## Formation energy, c-axis product of resistivity and mean free path and c-axis Drude plasma energy of crystals of space group R-3m

VASP calculations at the PBEsol level gave the formation energy, c-axis product of resistivity and mean free path and c-axis Drude plasma energy of the 8 crystals of space group R-3m listed here.

```json
[
  {"crystal": "AlCu2Pt", "formation energy (eV/atom)": -0.1562, "c-axis product of resistivity and mean free path (×10⁻¹⁶ Ω m²)": 18.85, "c-axis Drude plasma energy (eV)": 4.366},
  {"crystal": "TiW4", "formation energy (eV/atom)": -0.1076, "c-axis product of resistivity and mean free path (×10⁻¹⁶ Ω m²)": 14.22, "c-axis Drude plasma energy (eV)": 4.962},
  {"crystal": "FeNi2Au", "formation energy (eV/atom)": 0.1224, "c-axis product of resistivity and mean free path (×10⁻¹⁶ Ω m²)": 11.85, "c-axis Drude plasma energy (eV)": 5.240},
  {"crystal": "Ta2Mo3", "formation energy (eV/atom)": -0.1714, "c-axis product of resistivity and mean free path (×10⁻¹⁶ Ω m²)": 10.59, "c-axis Drude plasma energy (eV)": 5.982},
  {"crystal": "ScHfN2", "formation energy (eV/atom)": -2.1176, "c-axis product of resistivity and mean free path (×10⁻¹⁶ Ω m²)": 9.93, "c-axis Drude plasma energy (eV)": 6.896},
  {"crystal": "Zr3Mo2", "formation energy (eV/atom)": -0.0328, "c-axis product of resistivity and mean free path (×10⁻¹⁶ Ω m²)": 7.32, "c-axis Drude plasma energy (eV)": 5.284},
  {"crystal": "Mg2Ni3B", "formation energy (eV/atom)": -0.2286, "c-axis product of resistivity and mean free path (×10⁻¹⁶ Ω m²)": 7.27, "c-axis Drude plasma energy (eV)": 5.498},
  {"crystal": "AlCo", "formation energy (eV/atom)": -0.2483, "c-axis product of resistivity and mean free path (×10⁻¹⁶ Ω m²)": 5.40, "c-axis Drude plasma energy (eV)": 6.975}
]
```

The highest formation energy belongs to FeNi2Au, the lowest to ScHfN2. As a rule, a higher c-axis Drude plasma energy goes with a lower formation energy in this table. One exception: FeNi2Au has a higher c-axis Drude plasma energy than AlCu2Pt (5.240 eV against 4.366 eV), while its formation energy is higher (0.1224 eV/atom against -0.1562 eV/atom). The formation energy of ScHfN2 is -2.1176 eV/atom, that of AlCo -0.2483 eV/atom, although their c-axis Drude plasma energy is nearly the same (6.896 eV against 6.975 eV).